Calculated values of the minimum direct gap, surface energy, mean nearest-neighbour distance and ionisation energy for 7 films that contain arsenic are collected in the table. The calculations used WC in SIESTA 5.4.2.

```
crystal         crystal structure    film  minimum direct gap (eV)  surface energy (J/m²)  mean nearest-neighbour distance (Å)  ionisation energy (eV)
BaAgAs(11-20)            P6_3/mmc   9.1 Å                     0.57                   0.91                                 2.80                    3.15
Al3As2P(010)                 Imm2  17.9 Å                     1.44                   0.86                                 2.41                    5.31
GaAs(110)             zinc blende  12.1 Å                     1.03                   0.71                                 2.46                    4.85
In3As2N(100)                 Imm2   6.0 Å                     0.85                   0.67                                 2.32                    5.01
AlInAs2(11-20)                R3m   4.2 Å                     1.87                   0.56                                 2.48                    5.30
GaInAsP(11-20)                R3m   4.0 Å                     1.91                   0.50                                 2.41                    5.28
In2SbAs(11-20)                R3m   4.5 Å                     1.59                   0.40                                 2.67                    4.92
```

In most cases, a crystal with a larger minimum direct gap has a lower surface energy. Al3As2P(010) goes against this tendency. Its minimum direct gap is larger than that of In3As2N(100) (1.44 eV against 0.85 eV), yet its surface energy, 0.86 J/m², is higher than the 0.67 J/m² of In3As2N(100).

A mean minimum direct gap of 1.55 eV is found for the 4 crystals that contain indium, and one of 1.01 eV for the others. For the minimum direct gap, the extremes are GaInAsP(11-20) at 1.91 eV and BaAgAs(11-20) at 0.57 eV.